This table contains 7 crystals that contain sulfur together with their volume per atom and band gap, each calculated with revPBE as implemented in VASP. The band gaps obtained with revPBE tend to fall below the measured ones.

| crystal | volume per atom (Å³) | band gap (eV) |
|---|---|---|
| Mg4Te2SeS (P3m1) | 30.14 | 1.8 |
| GePb2SeS2 (P3m1) | 26.65 | 0.7 |
| CdPb3S4 (Pmmm) | 26.24 | 0.3 |
| HfAgS2 (R3m) | 20.13 | 0.0 |
| Hg2PbSe2S (P-3m1) | 25.86 | 0.0 |
| ZrAgS2 (R3m) | 20.17 | 0.0 |
| TiAgS2 (R3m) | 18.30 | 0.0 |

A larger band gap is mostly accompanied by a larger volume per atom in this table.